# Band gap, density and volume per atom, computed for crystals that contain rubidium

This table covers 16 crystals that contain rubidium. Their band gap, density and volume per atom were calculated with WC using SIESTA 5.4.2.

| crystal | structure | band gap (eV) | density (g/cm³) | volume per atom (Å³) |
|---|---|---|---|---|
| RbO | rock salt | 0.000 | 3.85 | 21.9 |
| RbSnI3 | cubic perovskite | 0.196 | 4.10 | 47.4 |
| Rb2KFeF6 | Fm-3m | 1.631 | 3.63 | 17.4 |
| Rb2Cu3S4 | Fmmm | 0.000 | 3.90 | 23.2 |
| Rb2KScF6 | Fm-3m | 6.636 | 3.35 | 18.3 |
| Rb4LiF5 | R-3m | 5.661 | 3.81 | 19.3 |
| Rb4Au7Sn2 | R-3m | 0.000 | 8.30 | 30.1 |
| RbO | zinc blende | 0.000 | 2.82 | 29.9 |
| RbNaO | P4/nmm | 0.877 | 3.10 | 22.2 |
| RbNaBi2F8 | P2/m | 4.314 | 5.69 | 16.5 |
| Rb2PdI6 | Fm-3m | 0.000 | 5.15 | 37.2 |
| Rb2PtC2 | P-3m1 | 1.110 | 5.08 | 25.5 |
| RbTlTe2 | P6_3/mmc | 0.000 | 6.16 | 36.8 |
| Rb2Ni3S4 | Fmmm | 0.617 | 4.07 | 21.5 |
| RbKCa2F6 | Fm-3m | 6.509 | 3.09 | 17.1 |
| RbTlO2 | R-3m | 0.875 | 7.91 | 16.9 |

Close in volume per atom at 17.1 Å³ and 16.9 Å³, RbKCa2F6 and RbTlO2 stand well apart in band gap, at 6.509 eV and 0.875 eV. The volume per atom and the band gap mostly move in opposite directions in this table. Against the trend, Rb4LiF5 combines a larger volume per atom than RbTlO2 (19.3 Å³ versus 16.9 Å³) with a larger band gap (5.661 eV versus 0.875 eV). The 5 crystals that contain fluorine have a mean band gap of 4.950 eV. The others average 0.334 eV.